The table below gives the minimum direct gaps of 15 crystals that contain germanium, calculated with G0W0@PBE in VASP 6.6.1. Structural relaxation was carried out separately, with rVV10, before the present calculations were run. Mean atomic masses are included for reference. They are fixed by the composition and do not come from the calculations.

\begin{tabular}{lrrr}
\hline
crystal & structure & mean atomic mass (u) & minimum direct gap (eV) \\
\hline
Ge4TeSe2S & Pm & 76.02 & 1.08 \\
GeS & Pnma & 52.34 & 1.75 \\
GeTe & wurtzite & 100.11 & 1.39 \\
Y2Ge2Te5 & P-3m1 & 106.79 & 1.30 \\
GeTe & rock salt & 100.11 & 0.55 \\
GeSe & Pnma & 75.80 & 1.27 \\
Ge2SeS & Pmn2\_1 & 64.07 & 1.59 \\
Ge2TeSe & Pmc2\_1 & 87.96 & 0.78 \\
Ge2Sb2Te5 & P-3m1 & 114.09 & 0.54 \\
Sc2Ge2Se5 & P-3m1 & 70.00 & 1.16 \\
Sc2Ge2Te5 & P-3m1 & 97.02 & 1.13 \\
MgGe2SnO4 & P4mm & 44.03 & 2.66 \\
Ge3SnSe2S2 & Pm & 69.83 & 1.39 \\
GeTe & R3m & 100.11 & 1.01 \\
SiGeP2 & P3m1 & 40.67 & 1.82 \\
\hline
\end{tabular}

In terms of minimum direct gap, MgGe2SnO4 (2.66 eV) and Ge2Sb2Te5 (0.54 eV) mark the two ends of the range. On balance, a higher mean atomic mass goes with a smaller minimum direct gap in this set. An exception is Y2Ge2Te5 compared with Ge2TeSe: although the mean atomic mass of Y2Ge2Te5 is higher (106.79 u against 87.96 u), its minimum direct gap is larger (1.30 eV against 0.78 eV). Among the crystals that contain tellurium, 8 in all, the mean minimum direct gap comes to 0.97 eV, whereas the other entries give a mean of 1.66 eV.